Calculated basal-plane product of resistivity and mean free path, c-axis phonon-limited resistivity at 300 K and Debye temperature for crystals of space group P-6m2

For 13 crystals of space group P-6m2, the basal-plane product of resistivity and mean free path, c-axis phonon-limited resistivity at 300 K and Debye temperature were calculated with r2SCAN in the unnamed plane-wave code, and the results are collected below.

```
crystal   basal-plane product of resistivity and mean free path (×10⁻¹⁶ Ω m²)  c-axis phonon-limited resistivity at 300 K (μΩ cm)  elastic Debye temperature (K)
TiNb2N3                                                                 14.98                                                 195                          786.1
Mo2AlC                                                                   8.75                                                  99                          577.7
Ta2NbCN2                                                                10.54                                                  98                          618.8
TiAl2Cu                                                                 11.31                                                  89                          550.3
TiAl2Ag                                                                 13.37                                                  62                          461.0
TiTaN2                                                                  17.40                                                  20                          629.3
ZrTaN2                                                                  19.68                                                  18                          585.9
Mo2SbP                                                                  13.15                                                  17                          453.6
Mo2GeC                                                                  19.87                                                  15                          581.4
CuRu3                                                                    5.49                                                  14                          468.4
RhRu3                                                                    4.82                                                  11                          524.6
W2SiGe                                                                  24.92                                                   9                          406.5
InAg2Au                                                                 11.05                                                   8                          171.3
```

Among these crystals, InAg2Au has the lowest Debye temperature, 171.3 K, and TiNb2N3 the highest, 786.1 K. On the whole, the c-axis phonon-limited resistivity at 300 K is higher where the Debye temperature is higher, although the rule is not strict. Not every pair fits, however. Compared with Mo2AlC, TiTaN2 has the higher Debye temperature, 629.3 K against 577.7 K, and still its c-axis phonon-limited resistivity at 300 K of 20 μΩ cm is lower than the 99 μΩ cm of Mo2AlC.